The following table contains 8 carbon-doped crystals. For each, the distance to the site's neighbours and change in volume per atom were computed with GFN1-xTB in tblite.

<table>
<tr><th>crystal</th><th>crystal structure</th><th>defect</th><th>mean distance to neighbours (Å)</th><th>change in volume (%)</th></tr>
<tr><td>AlAs</td><td>zinc blende</td><td>C-doped, cell of 32 atoms</td><td>2.03</td><td>-3.287</td></tr>
<tr><td>Ga3As2P</td><td>P3m1</td><td>C-doped, cell of 24 atoms</td><td>2.16</td><td>-4.616</td></tr>
<tr><td>Si</td><td>R-3m</td><td>C-doped, +1% biaxial strain in the (111) plane, cell of 32 atoms</td><td>2.05</td><td>-2.103</td></tr>
<tr><td>InAs</td><td>zinc blende</td><td>C-doped, cell of 32 atoms</td><td>2.25</td><td>-3.905</td></tr>
<tr><td>Al5GaAs6</td><td>Pmm2</td><td>C-doped, cell of 24 atoms</td><td>2.07</td><td>-4.460</td></tr>
<tr><td>Si5Sn</td><td>Imm2</td><td>C-doped, cell of 30 atoms</td><td>2.06</td><td>-5.498</td></tr>
<tr><td>ZrTi4N5</td><td>I4/m</td><td>C-doped, cell of 30 atoms</td><td>2.11</td><td>0.763</td></tr>
<tr><td>GeSn</td><td>wurtzite</td><td>C-doped, cell of 48 atoms</td><td>2.19</td><td>-2.962</td></tr>
</table>

At the two ends of the range in change in volume per atom are C-doped Si5Sn, with -5.498 %, and C-doped ZrTi4N5, with 0.763 %. No clear relation between the change in volume per atom and the distance to the site's neighbours can be seen in this table.